The table lists 13 crystals that contain oxygen. For each, it gives the mean nearest-neighbour distance, bulk modulus, minimum direct gap and shear modulus. All values were calculated with r2SCAN in VASP 6.6.1.

| crystal | structure | mean nearest-neighbour distance (Å) | bulk modulus (GPa) | minimum direct gap (eV) | shear modulus (GPa) |
|---|---|---|---|---|---|
| SiGe2SnO8 | Pmmm | 1.8630 | 261.63 | 2.394 | 141.8 |
| HfGeO4 | P-42_1m | 1.9332 | 235.01 | 3.208 | 124.2 |
| MoO3 | ReO3 type | 1.8944 | 230.00 | 1.300 | 122.4 |
| CaTa2O6 | Fm-3m | 2.0593 | 223.48 | 2.595 | 117.6 |
| Mg4SiSnO8 | F-43m | 1.8675 | 169.08 | 3.965 | 88.8 |
| BaCaHf2O6 | Pmm2 | 2.1660 | 158.07 | 4.505 | 86.7 |
| AlGaCu2O4 | P-3m1 | 1.8822 | 181.45 | 2.611 | 74.8 |
| ZrO2 | P4_2/nmc | 2.0779 | 192.52 | 4.676 | 73.6 |
| Ba2BiAsO6 | Fm-3m | 2.1267 | 142.58 | 3.039 | 71.4 |
| ZrHfO4 | I4_1/a | 2.0518 | 197.10 | 4.904 | 68.2 |
| SrCaO2 | R-3m | 2.4728 | 103.59 | 4.100 | 68.1 |
| BaPbO2 | P4/mmm | 2.6782 | 87.61 | 0.936 | 42.3 |
| SnPbO3 | R-3 | 2.1116 | 36.09 | 3.700 | 23.0 |

There is a trend here. Where the bulk modulus is higher, the shear modulus is mostly higher as well. An exception is ZrHfO4 compared with BaCaHf2O6. Its bulk modulus is higher: 197.10 GPa versus 158.07 GPa. Its shear modulus is lower: 68.2 GPa versus 86.7 GPa. ZrO2 and Mg4SiSnO8 break the tendency too. ZrO2 has the higher bulk modulus, with 192.52 GPa against 169.08 GPa. Yet its shear modulus is lower. It is 73.6 GPa, against 88.8 GPa for Mg4SiSnO8. The top value of the shear modulus belongs to SiGe2SnO8: 141.8 GPa. The bottom value belongs to SnPbO3: 23.0 GPa.